## Point defects in crystals that contain oxygen and their calculated maximum atomic spin moment and gap between filled and empty levels

The following table reports calculated maximum atomic spin moment and gap between filled and empty levels for 8 point defects in crystals that contain oxygen. The calculations were made with PBE+D3(BJ), and the unnamed code was used throughout.

| crystal | crystal structure | defect | max. spin moment of an atom (μB) | gap between filled and empty levels (eV) |
|---|---|---|---|---|
| Te6Br2O11 | Cmcm | O interstitial, cell of 39 atoms | 1.26 | 0.96 |
| CrO3 | Ama2 | Nb-doped, cell of 32 atoms | 0.54 | 0.68 |
| NbI2O | C2 | Nb vacancy, cell of 31 atoms | 0.19 | 0.27 |
| AsPO4 | Pnma | Si-doped, cell of 48 atoms | 0.46 | 0.26 |
| Bi2SeO5 | Aem2 | Zn-doped, cell of 32 atoms | 0.13 | 0.19 |
| NiO2 | P-3m1 | Ni vacancy, cell of 26 atoms | 0.44 | 0.00 |
| MgSnO2 | Cm | N-doped, cell of 32 atoms | 0.20 | 0.00 |
| LiHO | P4/nmm | Li vacancy, cell of 47 atoms | 0.06 | 0.00 |

A tendency is apparent: the gap between filled and empty levels is mostly larger in those crystals where the maximum atomic spin moment is larger. Compare the Ni vacancy in NiO2 and the Nb vacancy in NbI2O: the maximum atomic spin moment is larger for the Ni vacancy in NiO2 (0.44 μB against 0.19 μB), whereas the gap between filled and empty levels of the Ni vacancy in NiO2 is smaller (0.00 eV against 0.27 eV). This does not follow the tendency.

An additional case of this kind is given by N-doped MgSnO2 and Zn-doped Bi2SeO5, for which the larger maximum atomic spin moment belongs to N-doped MgSnO2 (0.20 μB, compared with 0.13 μB for Zn-doped Bi2SeO5), whereas the gap between filled and empty levels of N-doped MgSnO2 is smaller (0.00 eV, compared with 0.19 eV). Of the crystals in the table, the O interstitial in Te6Br2O11 has the largest maximum atomic spin moment, at 1.26 μB, and the Li vacancy in LiHO the smallest, at 0.06 μB.